## Maximum gap near the Fermi level and defect formation energy across point defects in crystals that contain carbon

Using the unnamed code with PBE, we obtained the maximum gap near the Fermi level and defect formation energy of 6 point defects in crystals that contain carbon, listed in the table below.

```
crystal,crystal structure,defect,max. gap near the Fermi level (eV),defect formation energy (eV)
C,diamond,"F interstitial, cell of 55 atoms",3.14,12.42
TiSi2C3,I-4m2,"C-on-Si antisite, cell of 54 atoms",0.79,4.05
SiC,R3m,"Si vacancy (site 3 of 5), cell of 39 atoms",0.71,6.29
Si4SnC5,I-4m2,"C vacancy (site 3 of 3), cell of 49 atoms",0.63,1.46
Si5GeC4,I-4,"H interstitial, cell of 41 atoms",0.60,1.75
Cd2AgCCl,P4mm,"Cd vacancy, cell of 29 atoms",0.35,1.41
```

- The maximum gap near the Fermi level is largest for the F interstitial in C at 3.14 eV and smallest for the Cd vacancy in Cd2AgCCl at 0.35 eV.
- The maximum gap near the Fermi level and the defect formation energy tend to move together. Where the maximum gap near the Fermi level is larger, the defect formation energy is mostly higher too.
- The C-on-Si antisite in TiSi2C3 and the Si vacancy in SiC go against this tendency. The C-on-Si antisite in TiSi2C3 has the larger maximum gap near the Fermi level (0.79 eV against 0.71 eV), yet its defect formation energy, 4.05 eV, is lower than that of the Si vacancy in SiC, 6.29 eV.

The pure elements serve as the source and sink of atoms for the defect energies, and the defects carry no charge.